Computed band gap, ionisation energy and electron affinity for sheets that contain antimony

For 7 sheets that contain antimony, the band gap, ionisation energy and electron affinity were calculated with RPBE+D3 using GPAW and are given below. Structural relaxation was done separately, with PBE+D3(BJ), before these calculations.

| crystal | form | band gap (eV) | ionisation energy (eV) | electron affinity (eV) |
|---|---|---|---|---|
| Sb2Te3 | 2 layers | 0.419 | 4.54 | 4.125 |
| BiSb3Te4Se2 | single layer | 0.822 | 4.72 | 3.902 |
| Sb2Se3 | single layer | 0.902 | 4.87 | 3.967 |
| BiSbTe3 | single layer | 0.939 | 4.80 | 3.859 |
| Sb2S3 | 2 layers | 1.048 | 5.63 | 4.578 |
| BiSbS3 | 2 layers | 1.423 | 5.29 | 3.866 |
| SbBr3 | 2 layers | 2.426 | 6.25 | 3.821 |

In this set, Sb2Te3 has the smallest band gap, 0.419 eV, and SbBr3 the largest, 2.426 eV. In general, the band gap is larger where the ionisation energy is higher. The tendency fails for Sb2Se3 and BiSbTe3. Although Sb2Se3 has the higher ionisation energy, 4.87 eV against 4.80 eV, its band gap of 0.902 eV is smaller than the 0.939 eV of BiSbTe3.